We calculated the lattice parameter a and shear modulus of 9 crystals of space group Pm-3m with HSE06, using the unnamed plane-wave code. The values are collected below.

| crystal | a (Å) | shear modulus (GPa) |
|---|---|---|
| Ba3GaO | 5.440 | 15.27 |
| HfTa3CN3 | 4.431 | 169.03 |
| Y3ZnN | 4.773 | 66.30 |
| HfV3C4 | 4.261 | 220.20 |
| HfNb3CN3 | 4.435 | 172.10 |
| NbV3C4 | 4.216 | 250.53 |
| TaV3C4 | 4.219 | 253.72 |
| La3YO | 5.196 | 27.75 |
| La3GaO | 5.003 | 42.27 |

The lattice parameter a mostly runs against the shear modulus. A crystal whose shear modulus is higher usually has a smaller lattice parameter a. HfNb3CN3 and HfTa3CN3 break the pattern. HfNb3CN3 has the higher shear modulus, 172.10 GPa to 169.03 GPa, but its lattice parameter a is larger, 4.435 Å to 4.431 Å.

Of all entries, TaV3C4 reaches the highest shear modulus with 253.72 GPa, while Ba3GaO stays at 15.27 GPa, the lowest value listed. Among the 5 crystals that contain carbon, the shear modulus averages 213.12 GPa. The other crystals average 37.90 GPa.